The following table collects change in volume per atom, substitution energy and distance to the site's neighbours for 8 point defects in crystals that contain silver. These are calculated values, obtained with PBE using VASP 6.6.1.

```
crystal     crystal structure                      defect  change in volume (%)  substitution energy (eV)  mean distance to neighbours (Å)
Ag                        fcc  Pt-doped, cell of 27 atoms                 −0.82                    −0.199                           2.9069
AlAg                     P2/m  Pd-doped, cell of 32 atoms                 −0.61                    −0.674                           2.8791
Ca4Ag2PbBi               R-3m  Zn-doped, cell of 32 atoms                  0.02                     0.045                           3.5351
AgCl                rock salt   S-doped, cell of 32 atoms                  0.96                     1.194                           2.5481
Cu3Ag3N2                P-4m2  Cd-doped, cell of 32 atoms                  1.81                     0.425                           2.3964
Ag3BrCl2                 Immm  Cu-doped, cell of 30 atoms                  2.01                     0.153                           2.8652
CuAgS                    Cmcm  Cd-doped, cell of 24 atoms                  5.00                     0.778                           2.4993
Ag2Se              P2_12_12_1  Bi-doped, cell of 24 atoms                  5.20                     0.848                           3.0191
```

The substitution energy ranges from −0.674 eV for Pd-doped AlAg to 1.194 eV for S-doped AgCl. There is a tendency in the table for the change in volume per atom to be larger where the substitution energy is higher. S-doped AgCl and Cu-doped Ag3BrCl2 are one example that goes against this tendency. S-doped AgCl has the higher substitution energy (1.194 eV against 0.153 eV), but its change in volume per atom is smaller: 0.96 % against 2.01 %. Each defect is neutral, and its energy is calculated for an exchange of atoms with the pure elements.